## Crystals of four elements, computed Young's modulus, Poisson's ratio and transverse speed of sound

For 8 crystals of four elements, Young's modulus, Poisson's ratio and transverse speed of sound were calculated with MACE-MPA-0, using MACE. The results are tabulated below.

| crystal | structure | Young's modulus (GPa) | Poisson's ratio | transverse speed of sound (km/s) |
|---|---|---|---|---|
| ZnHgTeS | P-4m2 | 35.11 | 0.37 | 1.431 |
| Ta2NbRuO8 | Cmmm | 179.91 | 0.36 | 2.879 |
| Mg8TeSe3S4 | P3m1 | 44.45 | 0.35 | 2.451 |
| Cs2Na2Sb2O5 | Cm | 15.52 | 0.32 | 1.254 |
| AlB3Sb2As2 | Pm | 95.33 | 0.32 | 2.671 |
| La4Hf3TiO14 | R-3m | 223.82 | 0.29 | 3.438 |
| Ba3Zr2TiO9 | P4/mmm | 225.72 | 0.26 | 3.896 |
| YSc4InN6 | Pm | 310.50 | 0.21 | 4.939 |

Of all entries, ZnHgTeS shows the highest Poisson's ratio (0.37) and YSc4InN6 the lowest (0.21). A higher Poisson's ratio generally goes with a lower Young's modulus, though not in every case. Ta2NbRuO8 and Cs2Na2Sb2O5 break the pattern. Poisson's ratio: 0.36 for Ta2NbRuO8, 0.32 for Cs2Na2Sb2O5. Young's modulus: 179.91 GPa for Ta2NbRuO8, 15.52 GPa for Cs2Na2Sb2O5, so the Young's modulus of Ta2NbRuO8 is higher.